For 13 films that contain lithium, the mean nearest-neighbour distance and surface energy were calculated with rigid-ion Morse in LAMMPS and are given in the table.

```
crystal	crystal structure	film	mean nearest-neighbour distance (Å)	surface energy (J/m²)
LiFeO2(001)	I4_1/amd	8.4 Å	1.9960	2.2
Li2SiO3(110)	Cmc2_1	4.6 Å	1.6528	1.8
Li2ZnGeO4(010)	C2/m	5.8 Å	1.8542	1.7
LiScO2(001)	P4_12_12	9.9 Å	1.9819	1.3
Li2MgZrO4(100)	I-4m2	4.2 Å	2.0556	1.3
CaLi2SiO4(100)	I-42m	7.6 Å	1.7820	1.3
Li2TiO3(010)	Immm	3.9 Å	1.9372	1.2
CaLi2GeO4(100)	I-42m	10.3 Å	1.8522	1.2
Li5AlO4(010)	Pmmn	6.4 Å	1.8265	1.0
Li2O(110)	antifluorite	4.9 Å	1.9599	0.9
Li4SiGeO6(010)	Cm	4.7 Å	1.7307	0.8
Li2SnO3(100)	Cmc2_1	15.1 Å	1.9193	0.7
Li2MnO2(0001)	P-3m1	10.5 Å	2.0312	0.7
```

Among these crystals, the mean nearest-neighbour distance is largest for Li2MgZrO4(100) (2.0556 Å) and smallest for Li2SiO3(110) (1.6528 Å). No clear trend links the mean nearest-neighbour distance to the surface energy here.